Below are mean nearest-neighbour distance, formation energy, density and density of states near the Fermi level of 16 crystals of space group Pmm2, calculated with r2SCAN using VASP 6.6.1.

```
crystal     mean nearest-neighbour distance (Å)  formation energy (eV/atom)  density (g/cm³)  DOS within 0.2 eV of the Fermi level (states/eV per atom)
CoRu3                                    2.5857                       0.128            11.67                                                       0.96
TiVN2                                    2.0823                      -1.452             5.76                                                       0.75
HfAlCoCu                                 2.4628                      -0.099             9.53                                                       0.64
Al2Ni6BiSb                               2.3908                      -0.085             8.36                                                       0.51
VWN2                                     2.1167                      -0.853            11.61                                                       0.48
HfTiNb2N4                                2.1844                      -1.599             9.17                                                       0.43
TiWGe2                                   2.6536                      -0.095            10.02                                                       0.38
Ag3Pd3Sn2                                2.8261                      -0.223            10.58                                                       0.38
LiNb2AlO6                                1.8480                      -2.624             4.55                                                       0.34
Zn3Ag3Pb2                                2.7904                       0.096             9.62                                                       0.31
NiIrSiGe                                 2.4232                      -0.332            11.04                                                       0.28
ZrHfMo2N4                                2.2082                      -1.195             9.90                                                       0.25
K2In2TeSO2                               2.3764                      -1.177             3.88                                                       0.17
Si3Sn4C                                  2.4218                       0.433             4.92                                                       0.16
NbVN2                                    2.1316                      -1.315             7.32                                                       0.11
AlBSbAs                                  2.2990                       0.092             4.67                                                       0.03
```

The highest formation energy belongs to Si3Sn4C (0.433 eV/atom) and the lowest to LiNb2AlO6 (-2.624 eV/atom). Crystals with a larger mean nearest-neighbour distance mostly have a higher formation energy too. Ag3Pd3Sn2 breaks the pattern relative to Si3Sn4C, with a larger mean nearest-neighbour distance (2.8261 Å vs 2.4218 Å) but a lower formation energy (-0.223 eV/atom vs 0.433 eV/atom). NiIrSiGe is likewise an exception. Compared with AlBSbAs, it has the larger mean nearest-neighbour distance (2.4232 Å against 2.2990 Å), while its formation energy (-0.332 eV/atom) is lower than that of AlBSbAs (0.092 eV/atom). Averaged over the 3 crystals that contain niobium, the formation energy is -1.846 eV/atom, against -0.366 eV/atom for the rest.